**Table of density of states near the Fermi level and Fermi velocity for crystals of two elements**

Calculations with SCAN in VASP 6.6.1 yield the density of states near the Fermi level and Fermi velocity of the 8 crystals of two elements in the table. The crystal structures had been relaxed beforehand with r2SCAN. The mean atomic mass comes from the formula, not from the calculations.

| crystal | structure | DOS within 0.2 eV of the Fermi level (states/eV per atom) | mean Fermi velocity (×10⁵ m/s) | mean atomic mass (u) |
|---|---|---|---|---|
| PtSn | NiAs type | 0.3 | 10.2 | 156.90 |
| NbMo3 | Cmmm | 0.5 | 7.5 | 95.19 |
| PdBi | NiAs type | 0.4 | 8.7 | 157.70 |
| PtGe | NiAs type | 0.4 | 8.1 | 133.86 |
| PtSi | NiAs type | 0.3 | 9.6 | 111.58 |
| GaIr | R-3m | 0.6 | 6.7 | 130.97 |
| PtPb | NiAs type | 0.5 | 8.0 | 201.14 |
| ReW3 | Immm | 0.6 | 6.7 | 184.43 |

The series PtSi 9.6 ×10⁵ m/s, PtGe 8.1 ×10⁵ m/s, PtSn 10.2 ×10⁵ m/s, PtPb 8.0 ×10⁵ m/s changes one element down a group, but the Fermi velocity neither rises nor falls throughout. As a tendency, crystals whose Fermi velocity is higher have a lower density of states near the Fermi level.